**Tabulated band gaps for crystals that contain thallium**

For 7 crystals that contain thallium, the band gaps were computed with ABINIT using LDA. The values are collected in the table below. Before these calculations, all structures were relaxed with PBEsol. Unlike the other columns, the mean atomic mass requires no calculation, since it is fixed by the formula.

| crystal | structure | band gap (eV) | mean atomic mass (u) |
|---|---|---|---|
| TlBi | CsCl type | 0.00 | 206.68 |
| TlBi | R-3m | 0.00 | 206.68 |
| YTlTe2 | R-3m | 0.31 | 137.12 |
| Y2Tl2Te3S | Cm | 0.77 | 125.18 |
| YTlTeS | C2/m | 1.26 | 113.24 |
| YTlS2 | R-3m | 1.32 | 89.35 |
| Y2Tl2TeS3 | Cm | 1.32 | 101.29 |

Crystals with a larger band gap tend to have a lower mean atomic mass. Of the crystals listed, 4 contain sulfur. Their mean band gap is 1.17 eV, against 0.10 eV for the remainder. In general, the band gaps from LDA come out smaller than measured values. These results do not settle whether every crystal in the list can be made, and some of them have been described only on paper.